### Maximum gap near the Fermi level and maximum atomic spin moment for hydrogen interstitials in crystals that contain oxygen

The following maximum gap near the Fermi level and maximum atomic spin moment of 9 hydrogen interstitials in crystals that contain oxygen come from calculations I ran in GPAW with HSE06@PBE. I took the structures from an earlier relaxation at the PBEsol level.

| crystal | crystal structure | defect | max. gap near the Fermi level (eV) | max. spin moment of an atom (μB) |
|---|---|---|---|---|
| Mg3B2O6 | Pnnm | H interstitial, cell of 45 atoms | 3.63 | 0.083 |
| Sr2Zr7O16 | R-3 | H interstitial, cell of 26 atoms | 4.20 | 0.105 |
| YAlO3 | R32 | H interstitial, cell of 41 atoms | 4.68 | 0.157 |
| LaYH2O4 | Pm | H interstitial, cell of 33 atoms | 3.02 | 0.181 |
| SiGeO4 | Pc | H interstitial, cell of 25 atoms | 3.18 | 0.234 |
| Si2N2O | Cmc2_1 | H interstitial, cell of 41 atoms | 4.67 | 0.256 |
| SiO2 | P4_32_12 | H interstitial, cell of 25 atoms | 5.26 | 0.263 |
| Y2TaNbO8 | C2 | H interstitial, cell of 25 atoms | 4.01 | 0.594 |
| ZnCdW2O8 | P2 | H interstitial, cell of 25 atoms | 3.28 | 0.637 |

I see no clear relation between maximum atomic spin moment and maximum gap near the Fermi level in this table. The H interstitial in ZnCdW2O8 has the largest maximum atomic spin moment in the table, at 0.637 μB, and the H interstitial in Mg3B2O6 the smallest, at 0.083 μB.